# Calculated values: defect formation energy and outward shift of the neighbours of point defects in crystals that contain indium

All values below are calculated results, not measurements: defect formation energy and outward shift of the neighbours of 10 point defects in crystals that contain indium, obtained with PET-OMAD-S using UPET.

```
crystal	crystal structure	defect	defect formation energy (eV)	mean outward shift of neighbours (Å)
TaNbIn2N4	P-6m2	In-on-Nb antisite, cell of 32 atoms	4.718	0.08
AlInSe3	R3c	In vacancy, cell of 29 atoms	3.452	-0.17
In2SbAs	P-4m2	In vacancy, cell of 31 atoms	2.293	-0.46
Ga3InAsP3	P3m1	Ga-on-As antisite, cell of 32 atoms	1.921	0.00
In5CuSe8	F-43m	Cu-on-In antisite (4-fold site), cell of 28 atoms	1.572	-0.16
LuInPd	P-62m	Pd-on-Lu antisite, cell of 27 atoms	1.504	-0.07
AlIn2As2N	Imm2	N vacancy, cell of 29 atoms	0.406	0.11
RbIn2Au4	I4/mcm	In-on-Au antisite, cell of 28 atoms	0.112	0.03
Nb3In	Pm-3n	In-on-Nb antisite, cell of 32 atoms	0.076	0.05
AlGaIn2P4	P3m1	Al-on-In antisite (site 1 of 2), cell of 32 atoms	-0.803	-0.13
```

In this set, outward shift of the neighbours does not follow defect formation energy in any clear way. Of all entries, the In-on-Nb antisite in TaNbIn2N4 has the highest defect formation energy, at 4.718 eV. The Al-on-In antisite in AlGaIn2P4 has the lowest, at -0.803 eV. The energies are for neutral defects, and atoms added or removed are exchanged with the pure elements.